For 19 films with (110) faces, the table lists band gap, ionisation energy and electron affinity as calculated at the PBE0@PBE level in GPAW. Before these calculations, I relaxed all structures with PBEsol.

| crystal | crystal structure | film | band gap (eV) | ionisation energy (eV) | electron affinity (eV) |
|---|---|---|---|---|---|
| BaS(110) | rock salt | 13.7 Å | 3.55 | 4.90 | 1.35 |
| MgO(110) | rock salt | 17.9 Å | 4.47 | 6.37 | 1.90 |
| Rb4HCl3(110) | P4/mmm | 12.9 Å | 4.54 | 5.04 | 0.50 |
| RbBr(110) | CsCl type | 11.5 Å | 5.59 | 6.51 | 0.92 |
| GaIn2N3(110) | – | 11 Å, Ga at the surface | 1.46 | 6.60 | 5.15 |
| CdTe(110) | zinc blende | 11.5 Å | 2.73 | 6.05 | 3.32 |
| In2SbP(110) | – | 8 Å, Sb at the surface | 1.74 | 4.91 | 3.17 |
| Cs2PtBr6(110) | Fm-3m | 7.5 Å | 3.47 | 7.65 | 4.18 |
| SiC(110) | zinc blende | 7.7 Å, H-capped | 3.68 | 6.10 | 2.42 |
| ZrHfO4(110) | I4_1/a | 3.6 Å | 6.30 | 7.64 | 1.34 |
| CdF2(110) | fluorite | 15.2 Å | 5.77 | 9.44 | 3.67 |
| BAs(110) | zinc blende | 10.1 Å | 1.79 | 5.85 | 4.06 |
| ZnSnP2(110) | I-42d | 4.0 Å | 2.54 | 6.19 | 3.65 |
| GaN(110) | zinc blende | 9.5 Å | 3.53 | 7.05 | 3.52 |
| ZnCdTe2(110) | I-42d | 4.5 Å | 3.62 | 6.24 | 2.62 |
| In2AsP(110) | – | 8 Å, As at the surface | 2.44 | 5.65 | 3.21 |
| ZnSe(110) | zinc blende | 12.0 Å | 3.46 | 6.75 | 3.28 |
| BaSrO2(110) | P4/mmm | 10.7 Å | 3.93 | 4.62 | 0.68 |
| BaZnF4(110) | Cmc2_1 | 8.0 Å | 7.74 | 8.59 | 0.85 |

I see a general tendency for the electron affinity to decrease as the band gap increases. The tendency does not hold for CdF2(110) and BaS(110). Although CdF2(110) has the larger band gap, 5.77 eV compared with 3.55 eV, its electron affinity of 3.67 eV is larger than the 1.35 eV of BaS(110).

Cs2PtBr6(110) and In2SbP(110) likewise go against the tendency. Although Cs2PtBr6(110) has the larger band gap of the two, at 3.47 eV versus 1.74 eV for In2SbP(110), its electron affinity of 4.18 eV is larger than that of In2SbP(110), which is 3.17 eV. I find the largest value of electron affinity for GaIn2N3(110), 5.15 eV, and the smallest for Rb4HCl3(110), 0.50 eV.